**Calculated effective electron mass and minimum direct gap of crystals of space group P3m1**

Below are 11 crystals of space group P3m1. Their effective electron mass and minimum direct gap were calculated with PBE+D3. The program was GPAW. The structures used here come from an earlier relaxation with PBE.

<table>
<tr><th>crystal</th><th>electron mass (mₑ)</th><th>minimum direct gap (eV)</th></tr>
<tr><td>CuAgCl2</td><td>0.20</td><td>0.32</td></tr>
<tr><td>ZnCd2TeSe2</td><td>0.06</td><td>0.53</td></tr>
<tr><td>MgCd2TeSe2</td><td>0.09</td><td>0.69</td></tr>
<tr><td>MgZnCdTe3</td><td>0.09</td><td>0.90</td></tr>
<tr><td>Al2Ga3InN6</td><td>0.19</td><td>1.07</td></tr>
<tr><td>Mg2Zn3CdO6</td><td>0.22</td><td>1.21</td></tr>
<tr><td>LiCuCl2</td><td>0.35</td><td>1.43</td></tr>
<tr><td>MgZnSe2</td><td>0.13</td><td>1.56</td></tr>
<tr><td>Ca2Zn2SeS3</td><td>0.22</td><td>1.57</td></tr>
<tr><td>Zn2Be2SeS3</td><td>0.23</td><td>2.03</td></tr>
<tr><td>Si5SnC6</td><td>0.47</td><td>2.54</td></tr>
</table>

The minimum direct gap and the effective electron mass tend to rise together. There may be exceptions. The tendency does not hold for MgZnCdTe3 and CuAgCl2. The minimum direct gap of MgZnCdTe3 is 0.90 eV, that of CuAgCl2 is 0.32 eV. The effective electron mass of MgZnCdTe3 is 0.09 mₑ, that of CuAgCl2 is 0.20 mₑ, so it is smaller for MgZnCdTe3.